We calculated the density and volume per atom of 10 crystals that contain indium with PET-MAD-S 1.6+D3(BJ), using UPET 0.3.1. The table collects the results. The column with the mean atomic mass needs no calculation. The formula fixes it.

```
crystal	density (g/cm³)	mean atomic mass (u)	volume per atom (Å³)
In4SbAs3 (Amm2)	5.67	101	29.52
In4Se3S (C2/m)	5.27	91	28.70
GaIn2SbAs2 (Imm2)	5.62	95	28.10
In3SbP2 (Imm2)	5.21	88	28.03
In5As4P (I-4)	5.48	90	27.43
ScInSe3 (P3m1)	4.95	79	26.64
Ga2InAs3 (Cm)	5.45	80	24.30
Sc3InN4 (Pmmm)	5.52	38	11.50
RbInH8N4 (P4/n)	2.74	19	11.46
GaInO3 (R3c)	7.09	47	10.89
```

Crystals with a larger volume per atom mostly have a higher mean atomic mass too. In4Se3S and GaIn2SbAs2 go against this. In4Se3S has the larger volume per atom, 28.70 Å³ to 28.10 Å³, while its mean atomic mass of 91 u is lower than the 95 u of GaIn2SbAs2. Mean volume per atom: 28.55 Å³ for the 3 crystals that contain antimony, 20.13 Å³ for all others. The volume per atom ranges from 10.89 Å³ for GaInO3 up to 29.52 Å³ for In4SbAs3.